# A comparison of minimum direct gaps across crystals with the fluorite structure

This table collects calculated minimum direct gaps for 11 crystals with the fluorite structure. The calculations were carried out in ABINIT 10.8.3 with G0W0@PBE. Before these calculations, the structures were relaxed using a different method, PBE. Unlike the other columns, the mean atomic mass comes straight from the formula rather than from the calculations.

```
crystal,minimum direct gap (eV),mean atomic mass (u)
MgF2,10.8,21
CaF2,10.7,26
ZnF2,6.8,34
CaCl2,7.9,37
SrF2,10.1,42
CdF2,6.1,50
SrCl2,7.9,53
BaF2,9.6,58
BaCl2,7.8,69
HfO2,5.3,70
PbF2,6.7,82
```

In most cases a larger minimum direct gap goes with a lower mean atomic mass. One exception concerns BaF2 and ZnF2. The minimum direct gap is larger for BaF2 (9.6 eV) than for ZnF2 (6.8 eV), while the mean atomic mass of BaF2, at 58 u, is higher than that of ZnF2, at 34 u. Another case that does not fit is BaCl2 against CdF2. Although BaCl2 has the larger minimum direct gap, at 7.8 eV rather than 6.1 eV, its mean atomic mass of 69 u is higher than the 50 u calculated for CdF2.